Listed below are the band gaps of 8 crystals of space group F-43m, as obtained from calculations at the vdW-DF-cx level with SIESTA. Prior to these calculations, all structures were relaxed with r2SCAN. The mean atomic mass is determined by the formula of each crystal and is therefore independent of the calculations.

\begin{tabular}{lrr}
\hline
crystal & band gap (eV) & mean atomic mass (u) \\
\hline
CsLiMoS4 & 1.5 & 52.01 \\
LaNbAlPbO6 & 0.0 & 56.20 \\
CsCuMoS4 & 1.6 & 60.09 \\
TiNbCo4 & 0.0 & 62.75 \\
MgCu4Sn & 0.0 & 66.20 \\
CsAgMoS4 & 1.8 & 66.42 \\
CsInMoS4 & 1.0 & 67.42 \\
CsHgMoS4 & 0.0 & 79.67 \\
\hline
\end{tabular}

Taken across the table, band gap and mean atomic mass vary without any evident pattern between them. Averaged over the 5 crystals that contain sulfur, the band gap is 1.2 eV. The remaining crystals average 0.0 eV.